Below are 9 films with (110) faces. Their mean nearest-neighbour distance and minimum direct gap come from PBEsol calculations carried out in VASP 6.6.1.

| crystal | crystal structure | film | mean nearest-neighbour distance (Å) | minimum direct gap (eV) |
|---|---|---|---|---|
| ScN(110) | rock salt | 6.3 Å | 2.069 | 1.05 |
| SiO2(110) | C222_1 | 13.0 Å | 1.590 | 1.63 |
| ZnSe(110) | – | 8 Å, Se at the surface | 2.394 | 1.90 |
| Li3Cu2I5(110) | – | 10 Å, Cu at the surface | 2.711 | 1.57 |
| AlAs(110) | zinc blende | 18.1 Å | 2.448 | 1.45 |
| AlN(110) | zinc blende | 15.5 Å | 1.866 | 2.82 |
| InN(110) | zinc blende | 10.6 Å | 2.120 | 0.46 |
| CdO(110) | zinc blende | 5.4 Å | 2.114 | 0.78 |
| RbBr(110) | CsCl type | 17.3 Å | 3.503 | 3.71 |

The mean nearest-neighbour distance does not follow the minimum direct gap in any clear way here. Of all entries, RbBr(110) has the largest mean nearest-neighbour distance (3.503 Å) and SiO2(110) has the smallest (1.590 Å).